## Calculated formation energy, bulk modulus and volume per atom for crystals of three elements

In this example, MACE 0.3.16 and MACE-MPA-0 were used to calculate the formation energy, bulk modulus and volume per atom for 9 crystals of three elements, and the results are collected in the table below.

```
crystal           formation energy (eV/atom)  bulk modulus (GPa)  volume per atom (Å³)
Ta2NbN3 (P-6m2)                      −1.0982              402.88                 10.90
WMoB2 (I4_1md)                       −0.4670              397.66                 10.47
HfTaC2 (P-6m2)                       −0.6043              255.24                 13.68
FeCo6Pt (P4/mmm)                     −0.0060              188.78                 11.77
NiCu2Pt (Pmm2)                       −0.0640              168.37                 12.73
Al8P7N (R3m)                         −0.6198               97.56                 19.43
MgNi5Te6 (P-31m)                     −0.2151               80.75                 19.90
In2PCl (Pmn2_1)                      −0.4426               40.50                 25.65
Ba3LaBi2 (Immm)                      −0.7393               23.06                 42.49
```

Looking down the column, Ta2NbN3 has the highest bulk modulus in the table (402.88 GPa), while Ba3LaBi2 has the lowest (23.06 GPa). Next, compare bulk modulus and volume per atom. In this table, a higher bulk modulus usually goes along with a smaller volume per atom. Looking closely, Ta2NbN3 and WMoB2 do not fit the pattern. The bulk modulus is 402.88 GPa for Ta2NbN3 and 397.66 GPa for WMoB2, while the volume per atom is 10.90 Å³ for Ta2NbN3 and 10.47 Å³ for WMoB2, so the volume per atom of Ta2NbN3 is larger.